# Films with (010) faces and their mean nearest-neighbour distance and surface energy

The table below covers 8 films with (010) faces. The mean nearest-neighbour distance and surface energy in it were calculated with PBEsol, using VASP.

```
crystal         crystal structure    film  mean nearest-neighbour distance (Å)  surface energy (J/m²)
CoB(010)                     Pnma   6.1 Å                               1.9223                    3.5
CoNiB2(010)                  Amm2   4.3 Å                               1.9192                    3.3
NbWMo(010)                   Fmm2   4.5 Å                               2.5981                    3.0
SiGeN2O(010)                   Cc   8.5 Å                               1.6854                    1.9
Al2Cu(010)                   Cmmm  17.4 Å                               2.6513                    1.3
Sc3In2N5(010)                Immm   6.9 Å                               2.2328                    1.1
Rb2Pd3Se4(010)               Fddd  11.1 Å                               2.6430                    0.8
MgIn2(010)                   C2/m  10.8 Å                               3.1875                    0.6
```

The mean nearest-neighbour distance spans from 1.6854 Å for SiGeN2O(010) up to 3.1875 Å for MgIn2(010). A crystal with a higher surface energy here usually has a smaller mean nearest-neighbour distance, though it isn't a strict rule. Not every crystal fits, though. CoB(010) has a surface energy of 3.5 J/m² against 1.9 J/m² for SiGeN2O(010), but its mean nearest-neighbour distance, at 1.9223 Å, is larger than the 1.6854 Å of SiGeN2O(010).